## Crystals of space group Fm-3m, density and maximum zone-centre phonon frequency without LO shift

For 14 crystals of space group Fm-3m, we calculated the density and maximum zone-centre phonon frequency without LO shift with PBEsol, using the unnamed plane-wave code. The results are collected in the following table.

```
crystal    density (g/cm³)  max. phonon at Γ, no LO shift (cm⁻¹)
YSn3                  6.94                                107.69
Na2PdI6               4.76                                213.65
TiIr7                20.58                                216.92
Cs2OsBr6              5.28                                217.90
Cs2ZrBr6              4.42                                224.36
InPd7                11.86                                226.20
Hf2Ga6C               9.14                                273.17
Ti2Ga6C               6.49                                307.17
Ca6SiBiN2             3.82                                412.78
Cs2SiF6               3.91                                702.60
Ba2ZrGeO6             6.80                                747.96
Ba2TaAsO6             7.41                                774.21
BaCaTi2O6             5.13                                810.94
YNbCd2O6              5.99                                886.69
```

For these crystals, the density and the maximum zone-centre phonon frequency without LO shift appear to be unrelated. Bear in mind that some of these crystals exist only on paper, and calculations like these don't show which ones can be made.